## Mean nearest-neighbour distance, layer spacing and interlayer binding energy across sheets that contain germanium

I ran LDA calculations in CP2K for 6 sheets that contain germanium, and the table collects their mean nearest-neighbour distance, layer spacing and interlayer binding energy.

| crystal | form | mean nearest-neighbour distance (Å) | layer spacing (Å) | binding energy of the two layers (J/m²) |
|---|---|---|---|---|
| GeIBr | parallel, I over Ge | 2.847 | 6.4456 | 0.14 |
| Al2GeI2 | turned 180°, I over Al | 2.716 | 9.8397 | 0.15 |
| GeSb2S4 | parallel, S over S | 2.625 | 13.0886 | 0.13 |
| GeSb2Se4 | parallel, Se over Se | 2.747 | 13.6898 | 0.13 |
| GeBi2Te4 | turned 180°, Te over Te | 2.991 | 14.9455 | 0.10 |
| ScGe2SbSe5 | parallel, Se over Se | 2.708 | 16.3907 | 0.12 |

Of all entries, ScGe2SbSe5 has the largest layer spacing, at 16.3907 Å, and GeIBr has the smallest, at 6.4456 Å. Sorting by interlayer binding energy puts the crystals roughly, but not exactly, in order of falling layer spacing.

Al2GeI2 does not fit the trend. Compared with GeIBr, its interlayer binding energy is higher (0.15 J/m² against 0.14 J/m²), while its layer spacing is larger (9.8397 Å against 6.4456 Å). Mean layer spacing: 14.3897 Å for the 3 crystals that contain antimony, 10.4103 Å for all others.